## Shear modulus, elastic constant C12 and transverse speed of sound for a set of crystals that contain selenium

The table lists the shear modulus, elastic constant C12 and transverse speed of sound of 9 crystals that contain selenium, calculated with PET-OMat-S in UPET.

| crystal | shear modulus (GPa) | C12 (GPa) | transverse speed of sound (km/s) |
|---|---|---|---|
| GaAgHg2Se4 (I-42m) | 16 | 39.4 | 1.5 |
| Ag2PSe (R-3m) | 17 | 70.1 | 1.6 |
| CoCuTeSe (R3m) | 20 | 65.7 | 1.6 |
| MgHgSe2 (P-4m2) | 15 | 24.7 | 1.7 |
| Pb5TeSe4 (R-3m) | 22 | 24.7 | 1.7 |
| GaAgSe2 (I-42d) | 18 | 44.8 | 1.8 |
| NaCuSe (P4/nmm) | 20 | 17.3 | 2.0 |
| Zn2CdSeS2 (I-4m2) | 26 | 26.6 | 2.4 |
| KCrSeS (R3m) | 30 | 25.3 | 2.8 |

A higher shear modulus generally goes with a higher transverse speed of sound. Compare Ag2PSe with MgHgSe2: the shear modulus is 17 GPa and 15 GPa, so Ag2PSe has the higher shear modulus. The transverse speed of sound of Ag2PSe (1.6 km/s) is nevertheless lower than that of MgHgSe2 (1.7 km/s). For the 3 crystals that contain silver, the transverse speed of sound averages 1.6 km/s, compared with 2.0 km/s for all others. The calculations leave open whether each of these crystals can be made. Some have so far only been described on paper.